The 13 point defects in crystals that contain vanadium in the table come with their defect formation energy, maximum shift of a host atom and outward shift of the neighbours. These are PET-OMat-S results from UPET 0.3.1.

| crystal | crystal structure | defect | defect formation energy (eV) | max. shift of a host atom (Å) | mean outward shift of neighbours (Å) |
|---|---|---|---|---|---|
| MgVPBr | P4/mmm | V-on-Mg antisite, cell of 32 atoms | 1.22 | 0.08 | -0.073 |
| VMnB4 | Pmmm | Mn vacancy, cell of 23 atoms | 1.33 | 0.04 | -0.025 |
| VNi2 | Immm | V-on-Ni antisite, cell of 27 atoms | 1.52 | 0.15 | 0.017 |
| Nb2VN3 | P-6m2 | V vacancy, cell of 23 atoms | 3.84 | 0.10 | 0.101 |
| Li6VCl8 | Fm-3m | Cl vacancy (6-fold site), cell of 29 atoms | 4.71 | 0.20 | 0.182 |
| VW4Si7Ge3 | Cm | Si vacancy (site 4 of 7), cell of 29 atoms | 2.41 | 0.12 | 0.000 |
| HfV2Si | Heusler | Si vacancy, cell of 31 atoms | 4.67 | 0.15 | -0.152 |
| VWSi2C4 | P3m1 | Si vacancy (site 2 of 2), cell of 31 atoms | 4.29 | 0.33 | 0.204 |
| TaNbVN3 | Amm2 | V-on-Nb antisite, cell of 30 atoms | 0.00 | 0.04 | -0.037 |
| V13Ni3 | P4/mmm | Ni vacancy (site 1 of 3), cell of 31 atoms | 2.59 | 0.12 | -0.123 |
| VMoN2 | P6_3/mmc | V-on-Mo antisite, cell of 32 atoms | -1.16 | 0.03 | -0.028 |
| VNiSi | half-Heusler | Ni-on-Si antisite, cell of 24 atoms | 0.97 | 0.09 | 0.089 |
| VCu3S4 | I-42m | V vacancy, cell of 31 atoms | 4.74 | 0.14 | -0.036 |

The defect formation energy ranges from -1.16 eV for the V-on-Mo antisite in VMoN2 to 4.74 eV for the V vacancy in VCu3S4. The maximum shift of a host atom tends to follow the defect formation energy. Higher values of one mostly come with higher values of the other. The V vacancy in Nb2VN3 and the V-on-Ni antisite in VNi2 go against this tendency. The V vacancy in Nb2VN3 has the higher defect formation energy (3.84 eV against 1.52 eV), but its maximum shift of a host atom is smaller (0.10 Å against 0.15 Å). Likewise, the V vacancy in VCu3S4 and the Si vacancy in VWSi2C4 do not follow the tendency. The defect formation energy is higher for the V vacancy in VCu3S4 (4.74 eV) than for the Si vacancy in VWSi2C4 (4.29 eV). The maximum shift of a host atom of the V vacancy in VCu3S4 is nonetheless smaller (0.14 Å vs. 0.33 Å). The 3 crystals that contain nitrogen have a mean defect formation energy of 0.89 eV. The others average 2.85 eV.

The defects are neutral. Their energies are for atoms exchanged with the pure elements.